**Crystals that contain tantalum: minimum direct gaps**

The table lists the minimum direct gaps of 10 crystals that contain tantalum, calculated with SCAN in GPAW. Crystal structures were relaxed beforehand with PBE. Unlike the other columns, the mean atomic mass follows from the chemical formula rather than from calculation.

| crystal | mean atomic mass (u) | minimum direct gap (eV) |
|---|---|---|
| NaLiTaNbSe6 (R3) | 77.8 | 0.83 |
| TaAsO4 (Cmmm) | 53.3 | 1.38 |
| TaAlO4 (Cmmm) | 45.3 | 2.32 |
| ScTaO4 (Cmmm) | 48.3 | 2.99 |
| Ba2TaBiO6 (Fm-3m) | 76.1 | 3.00 |
| LaTaO4 (P-4m2) | 64.0 | 3.01 |
| LuTaO4 (P-4m2) | 70.0 | 3.08 |
| ScTaO4 (P-4m2) | 48.3 | 3.27 |
| NaLiTaNbO6 (R3) | 40.0 | 3.75 |
| Ba2LaTaO6 (Fm-3m) | 69.1 | 3.97 |

No clear relation between minimum direct gap and mean atomic mass is apparent in this set. Ba2LaTaO6 has the largest minimum direct gap in the table (3.97 eV), and NaLiTaNbSe6 has the smallest minimum direct gap (0.83 eV).